# Crystals of space group R3, computed mean nearest-neighbour distance and minimum direct gap

Calculations with PBE+D3(BJ) in SIESTA 5.4.2 were carried out for 10 crystals of space group R3. The table gives the resulting mean nearest-neighbour distance and minimum direct gap. The column for mean atomic mass requires no calculation of the kind described above. It is determined by the formula.

\begin{tabular}{lrrr}
\hline
crystal & mean atomic mass (u) & mean nearest-neighbour distance (Å) & minimum direct gap (eV) \\
\hline
Sn3Se5S & 87.0 & 2.698 & 0.59 \\
Si3Ge3N8 & 29.6 & 1.775 & 2.95 \\
AlGa2N3 & 34.7 & 1.923 & 2.55 \\
Mg2GeSnO6 & 33.6 & 1.976 & 2.26 \\
AlGa2As3 & 65.2 & 2.468 & 0.69 \\
MgZnGe2O6 & 33.1 & 1.926 & 2.75 \\
GaIn3O6 & 51.0 & 2.071 & 1.26 \\
BiSbI6 & 136.5 & 3.063 & 2.14 \\
Ga3InO6 & 42.0 & 1.978 & 1.94 \\
AlIn3O6 & 46.7 & 2.013 & 1.60 \\
\hline
\end{tabular}

There is a general tendency for the mean atomic mass to be lower in crystals whose minimum direct gap is larger. Comparing BiSbI6 with GaIn3O6 gives a counterexample. The minimum direct gap is larger for BiSbI6 (2.14 eV against 1.26 eV), while the mean atomic mass is higher (136.5 u against 51.0 u). The largest minimum direct gap in the table belongs to Si3Ge3N8, at 2.95 eV. The smallest belongs to Sn3Se5S, at 0.59 eV.